Table of volume per atom and maximum zone-centre phonon frequency without LO shift for crystals of space group P3m1

The table below lists volume per atom and maximum zone-centre phonon frequency without LO shift for 13 crystals of space group P3m1, all calculated with PET-MAD-S 1.6+D3(BJ) in UPET 0.3.1.

```json
[
  {"crystal": "ZnHgBiI", "volume per atom (Å³)": 34.93, "max. phonon at Γ, no LO shift (cm⁻¹)": 195},
  {"crystal": "MgIBr", "volume per atom (Å³)": 30.07, "max. phonon at Γ, no LO shift (cm⁻¹)": 278},
  {"crystal": "In8Te2Se3S3", "volume per atom (Å³)": 29.64, "max. phonon at Γ, no LO shift (cm⁻¹)": 266},
  {"crystal": "Cd2BrCl3", "volume per atom (Å³)": 25.65, "max. phonon at Γ, no LO shift (cm⁻¹)": 234},
  {"crystal": "Mg2Cd4TeS5", "volume per atom (Å³)": 25.58, "max. phonon at Γ, no LO shift (cm⁻¹)": 394},
  {"crystal": "Ga4TeSe2S", "volume per atom (Å³)": 24.95, "max. phonon at Γ, no LO shift (cm⁻¹)": 325},
  {"crystal": "TiSnSe4", "volume per atom (Å³)": 24.26, "max. phonon at Γ, no LO shift (cm⁻¹)": 298},
  {"crystal": "HfSeS", "volume per atom (Å³)": 23.63, "max. phonon at Γ, no LO shift (cm⁻¹)": 302},
  {"crystal": "Al2SeS", "volume per atom (Å³)": 23.25, "max. phonon at Γ, no LO shift (cm⁻¹)": 456},
  {"crystal": "Al2GaAs3", "volume per atom (Å³)": 22.53, "max. phonon at Γ, no LO shift (cm⁻¹)": 384},
  {"crystal": "AlGaInP3", "volume per atom (Å³)": 21.79, "max. phonon at Γ, no LO shift (cm⁻¹)": 441},
  {"crystal": "W4TeSe7", "volume per atom (Å³)": 21.34, "max. phonon at Γ, no LO shift (cm⁻¹)": 311},
  {"crystal": "TiSnS4", "volume per atom (Å³)": 21.26, "max. phonon at Γ, no LO shift (cm⁻¹)": 386}
]
```

Of the crystals listed, Al2SeS has the highest maximum zone-centre phonon frequency without LO shift, 456 cm⁻¹, and ZnHgBiI the lowest, 195 cm⁻¹. In most cases, a crystal whose maximum zone-centre phonon frequency without LO shift is higher has a smaller volume per atom. Compared with W4TeSe7, Mg2Cd4TeS5 has a higher maximum zone-centre phonon frequency without LO shift, 394 cm⁻¹ against 311 cm⁻¹. Even so, its volume per atom of 25.58 Å³ is larger than that of W4TeSe7, 21.34 Å³. Averaged over the 3 crystals that contain aluminium, the maximum zone-centre phonon frequency without LO shift is 427 cm⁻¹, against 299 cm⁻¹ for the rest.